## Results for crystals that contain titanium: maximum atomic spin moment and mean nearest-neighbour distance

For 17 crystals that contain titanium, the following table gives the maximum atomic spin moment and mean nearest-neighbour distance as calculated with PBEsol in GPAW 26.7.0.

```
crystal            structure  max. spin moment of an atom (μB)  mean nearest-neighbour distance (Å)
TiMnCo2              Heusler                              2.89                                 2.49
TiCrCuSe4               Ima2                              2.63                                 2.38
TiCo2SnO6                 R3                              2.51                                 1.97
TiCrWN3                P-3m1                              1.98                                 2.07
CsTiF3      cubic perovskite                              1.46                                 2.31
TiMnSi2               Pmn2_1                              0.94                                 2.40
Ti3VO8                  Immm                              0.83                                 1.93
TiAlCo8W2               P3m1                              0.70                                 2.41
CaTiCuH6               F-43m                              0.69                                 1.85
TiCu2SnO6                 R3                              0.64                                 1.97
ZrTiTa2O8               Pmm2                              0.63                                 2.02
TiFe3N                 Pm-3m                              0.56                                 2.01
TiTa2AlCo8              P3m1                              0.55                                 2.44
Ti3VN4                 Pm-3m                              0.54                                 2.09
TiAu               CsCl type                              0.47                                 2.80
Ti3TaO8                 Immm                              0.14                                 1.97
TiW                   P4/mmm                              0.10                                 2.64
```

TiMnCo2 has the largest maximum atomic spin moment in the table, 2.89 μB, and TiW has the smallest, 0.10 μB. We find no clear connection between the maximum atomic spin moment and the mean nearest-neighbour distance of these crystals.